Computed minimum direct gaps for a set of crystals of two elements

For 10 crystals of two elements, the minimum direct gaps were determined by calculation. The method was mBJ and the code was VASP 6.6.1. Prior to these calculations, all structures were relaxed using PBEsol. Values of the mean atomic mass are derived from the formula rather than from the calculations.

```
crystal,minimum direct gap (eV),mean atomic mass (u)
InN (wurtzite),0.840,64.41
SiGe (R-3m),1.084,50.36
CsAu (CsCl type),1.272,164.94
Ta3N5 (Cmcm),2.369,76.61
AlAs (wurtzite),2.446,50.95
Li3As (P6_3/mmc),2.633,23.94
GaN (wurtzite),3.118,41.87
SiC (wurtzite),4.930,20.05
AlN (wurtzite),5.351,20.49
Si3N4 (P6_3/m),5.896,20.04
```

Si3N4 shows the largest minimum direct gap of the set (5.896 eV). At the other end lies InN, with 0.840 eV. In broad terms, the mean atomic mass tends to be lower where the minimum direct gap is larger. Comparing CsAu with InN illustrates a departure from the trend. With a minimum direct gap of 1.272 eV against 0.840 eV, CsAu might be expected to follow the pattern, yet its mean atomic mass of 164.94 u is higher than the 64.41 u found for InN. The minimum direct gap declines consistently through AlN 5.351 eV, GaN 3.118 eV, InN 0.840 eV, a sequence in which only one element changes, down a single group.